Here the volume per atom and density of 15 crystals that contain indium are shown. Each value was calculated in the unnamed code, with r2SCAN as the method.

| crystal | structure | volume per atom (Å³) | density (g/cm³) |
|---|---|---|---|
| InAg | Pmma | 20.39 | 9.1 |
| InB5P6 | Cm | 13.75 | 3.6 |
| InNi2As | Pmn2_1 | 14.95 | 8.5 |
| In3SbP2 | Imm2 | 28.59 | 5.1 |
| TiInP2 | P4/mmm | 18.47 | 5.0 |
| GaInSb2 | Pmn2_1 | 31.88 | 5.6 |
| KIn9Co2 | P6/mmm | 23.41 | 7.0 |
| Sc3InN4 | Cmmm | 11.70 | 5.4 |
| Ga5InP6 | Cm | 21.10 | 4.3 |
| Al3Ga2InAs2P4 | Cm | 22.06 | 3.8 |
| In2Ni3Au | P6/mmm | 16.60 | 10.0 |
| Al2InAs3 | Imm2 | 24.56 | 4.4 |
| Y3Ga2InN6 | Cm | 12.73 | 6.6 |
| InAgTeSe | Pmm2 | 30.95 | 5.8 |
| AlInSn4N2 | P-6m2 | 20.37 | 6.6 |

The volume per atom ranges from 11.70 Å³ for Sc3InN4 to 31.88 Å³ for GaInSb2. No clear relation between volume per atom and density can be seen in this table. A density can be computed from two quantities, the mean atomic mass and the volume per atom, by dividing the first by the second. Masses in u and volumes in Å³ require a factor of 1.6605 to give g/cm³.